Listed below are mean nearest-neighbour distance and in-plane Young's modulus for 8 single layers. None of the values is measured, since all come from MACE-MPA-0 calculations in MACE 0.3.16.

<table>
<tr><th>crystal</th><th>mean nearest-neighbour distance (Å)</th><th>in-plane Young's modulus (N/m)</th></tr>
<tr><td>ZnIn2O4</td><td>2.0627</td><td>133</td></tr>
<tr><td>GaS</td><td>2.3629</td><td>81</td></tr>
<tr><td>GaSe</td><td>2.4853</td><td>64</td></tr>
<tr><td>Ga3InSe4</td><td>2.5252</td><td>58</td></tr>
<tr><td>GaIn3Se4</td><td>2.6211</td><td>52</td></tr>
<tr><td>GaTe</td><td>2.5913</td><td>50</td></tr>
<tr><td>BaSrI2F2</td><td>2.8859</td><td>34</td></tr>
<tr><td>Tl2O</td><td>2.5876</td><td>27</td></tr>
</table>

ZnIn2O4 shows the highest in-plane Young's modulus in the table, with 133 N/m. Tl2O lies at the other end, with 27 N/m. Where the mean nearest-neighbour distance is larger, the in-plane Young's modulus is usually lower. The trend does not hold for GaIn3Se4 relative to Tl2O. The mean nearest-neighbour distance is larger for GaIn3Se4 (2.6211 Å) than for Tl2O (2.5876 Å). The in-plane Young's modulus of GaIn3Se4 (52 N/m) is nonetheless higher than that of Tl2O (27 N/m). The 3 crystals that contain indium have a mean in-plane Young's modulus of 81 N/m. The remaining crystals average 51 N/m.